# Table of crystals that contain magnesium with their computed formation energy, density and volume per atom

What you see in the table are the formation energy, density and volume per atom of 12 crystals that contain magnesium, calculated with MACE-MPA-0+D3(BJ) using MACE. Keep in mind that the mean atomic mass comes from the formula, not from the calculations.

| crystal | structure | formation energy (eV/atom) | mean atomic mass (u) | density (g/cm³) | volume per atom (Å³) |
|---|---|---|---|---|---|
| MgZn2CdS4 | Pm | -0.9685 | 49 | 3.817 | 21.5 |
| MgTiO3 | P4mm | -2.9110 | 24 | 3.161 | 12.6 |
| MgCO3 | R-3c | -2.2676 | 17 | 2.964 | 9.4 |
| MgZrAl2O6 | R32 | -3.1784 | 27 | 4.646 | 9.5 |
| MgHfO3 | P4mm | -3.0645 | 50 | 6.003 | 13.9 |
| MgSnO3 | R-3 | -2.3533 | 38 | 5.541 | 11.4 |
| MgSnS2 | I4mm | -0.9043 | 52 | 4.105 | 20.9 |
| MgAg2GeS4 | Aem2 | -0.5875 | 55 | 4.155 | 22.0 |
| MgGeN2 | R-3m | -0.5736 | 31 | 5.400 | 9.6 |
| SrMg2CO | P3m1 | -0.8819 | 33 | 3.613 | 15.1 |
| MgSiN2 | R3m | -1.0064 | 20 | 3.097 | 10.8 |
| MgGa2SiO6 | P-6m2 | -2.2038 | 29 | 4.655 | 10.3 |

- Roughly speaking, the crystals that have the larger volume per atom are also the ones with the higher mean atomic mass, though there are exceptions.
- One pair that breaks the pattern is MgTiO3 and MgGeN2. The volume per atom of MgTiO3 is 12.6 Å³ and that of MgGeN2 is 9.6 Å³, yet the mean atomic mass of MgTiO3, 24 u, is lower than the 31 u of MgGeN2.
- A quick split helps here: the 3 crystals that contain sulfur come to 21.5 Å³ in mean volume per atom, the others to 11.4 Å³.